Below are density of states near the Fermi level and work function of 14 films that contain iridium. They come from PBEsol calculations run in VASP.

```
crystal                crystal structure                    film  DOS within 0.2 eV of the Fermi level (states/eV per atom)  work function (eV)
PdIrSi2(010)                      Pmn2_1                  10.8 Å                                                       0.55               4.983
IrWO5(010)                          Amm2                   3.9 Å                                                       0.26               5.705
RhIr3(100)                        I4/mmm                   5.7 Å                                                       1.31               5.431
LiScIr6(111)                           –  9 Å, Li at the surface                                                       1.00               4.845
PdIr(11-20)                         R-3m                   8.2 Å                                                       1.49               4.960
Ir3W(0001)                      P6_3/mmc                   8.8 Å                                                       0.73               5.440
ZnIrRuSn(110)                       P4mm                   8.8 Å                                                       0.83               4.799
Al6Cu3Ir(11-20)                        –  8 Å, Al at the surface                                                       0.28               4.679
IrRu(0001)                         P-3m1                   8.6 Å                                                       0.92               5.541
HfVIr6(111)                            –   9 Å, V at the surface                                                       1.15               5.189
Al13Co6Ni3Ir6Si2(110)                  –  8 Å, Si at the surface                                                       0.51               4.673
Ti2Al3Ir3(111)                         –  9 Å, Ir at the surface                                                       0.74               4.553
AlCoIrGe(110)                          –  8 Å, Ge at the surface                                                       0.52               4.887
HfIr3(111)                    Cu3Au type                   4.5 Å                                                       0.79               4.644
```

Of all entries, IrWO5(010) has the largest work function (5.705 eV). Ti2Al3Ir3(111) has the smallest (4.553 eV). No clear pattern links the density of states near the Fermi level to the work function in this set. Averaged over the 4 crystals that contain aluminium, the work function is 4.698 eV. The remaining crystals give 5.154 eV.